**Computed lattice thermal conductivities at 300 K for crystals that contain magnesium**

In the following table, 15 crystals that contain magnesium are compared by their lattice thermal conductivities at 300 K, as calculated with PBEsol in the unnamed code. Unlike the other columns, the mean atomic mass is derived from the formula rather than from the calculations.

```
crystal,mean atomic mass (u),lattice thermal conductivity at 300 K (W/(m K))
MgSiO3 (R3c),20.1,19
MgO (P4_2/mnm),20.2,69
MgO (zinc blende),20.2,110
MgTiO3 (R3c),24.0,11
Mg3ZnGe2O8 (R-3m),29.4,17
Mg2SnO4 (Pbam),33.0,9
MgZn2O3 (Cmc2_1),33.8,25
Mg5CdS6 (C2/m),35.5,5
MgZn2S3 (Cmc2_1),41.9,14
Mg2GaIn3O8 (R-3m),42.2,16
MgHfN2 (R-3m),57.7,19
Mg2Cd2TeS3 (R3m),62.2,4
MgTe (P4_2/mnm),76.0,3
MgAg2SnTe4 (I-42m),108.6,1
MgHg2Te3 (P3m1),134.7,2
```

At 110 W/(m K), MgO (zinc blende) has the highest lattice thermal conductivity at 300 K in the table, and MgAg2SnTe4, at 1 W/(m K), has the lowest. Crystals with a higher lattice thermal conductivity at 300 K generally have a lower mean atomic mass. Against this tendency, the mean atomic mass of MgHfN2 is higher than that of Mg2SnO4, 57.7 u as opposed to 33.0 u, even though MgHfN2 has the higher lattice thermal conductivity at 300 K of the two (19 W/(m K) as opposed to 9 W/(m K)). Taken as a group, the 8 crystals that contain oxygen average 34 W/(m K) in lattice thermal conductivity at 300 K. The others average 7 W/(m K).